Calculated ionisation energy, electron affinity and band gap of films with (010) faces

Using PBEsol in SIESTA, we calculate the ionisation energy, electron affinity and band gap for each of 16 films with (010) faces. The table shows the values. A relaxation with r2SCAN provides the crystal structures for these calculations.

```
crystal	crystal structure	film	ionisation energy (eV)	electron affinity (eV)	band gap (eV)
BaSnS2(010)	P2_1/c	6.0 Å	3.8	1.7	2.07
SrSnS2(010)	P2_1/c	17.5 Å	3.8	2.3	1.51
BaZnF4(010)	Cmc2_1	7.3 Å	7.2	2.3	4.90
ZnPbO2(010)	P2_1/m	5.5 Å	4.8	2.4	2.48
Na2HfZnO4(010)	C2/m	4.7 Å	3.7	2.5	1.19
Sc2AlIn3N6(010)	C2/m	14.4 Å	3.7	3.2	0.44
Zn5TeSeS3(010)	Imm2	5.9 Å	5.2	3.6	1.62
AlGa2As3(010)	Cmc2_1	6.9 Å	5.1	3.7	1.40
ScInN2(010)	Pmc2_1	18.3 Å	5.1	3.9	1.23
Ga2InSb3(010)	Imm2	20.2 Å	4.4	4.0	0.41
AlGaIn2P4(010)	Cm	8.0 Å	5.3	4.0	1.34
AlGaAsP(010)	Cm	17.7 Å	5.2	4.2	0.96
TaAsO(010)	P2_1/c	5.6 Å	4.8	4.6	0.18
Cu2GeS3(010)	Imm2	5.5 Å	5.0	4.8	0.15
BaNiF4(010)	Cmc2_1	14.4 Å	5.5	5.0	0.55
TaVO5(010)	P2_1/m	9.3 Å	6.1	5.1	1.06
```

The band gap tends to fall as the electron affinity rises: where the electron affinity is larger, the band gap is mostly smaller. AlGaIn2P4(010) and Sc2AlIn3N6(010) go against this tendency. The electron affinity of AlGaIn2P4(010) is larger (4.0 eV against 3.2 eV), yet its band gap is larger (1.34 eV against 0.44 eV).

The tendency fails for TaVO5(010) and Ga2InSb3(010) too. Here TaVO5(010) reaches the larger electron affinity (5.1 eV against 4.0 eV), and yet the band gap of TaVO5(010) is larger than that of Ga2InSb3(010), at 1.06 eV compared with 0.41 eV. Of all entries, BaZnF4(010) shows the largest band gap (4.90 eV) and Cu2GeS3(010) the smallest band gap (0.15 eV). The mean band gap comes to 2.55 eV for the 4 crystals that contain zinc and to 0.94 eV for the others.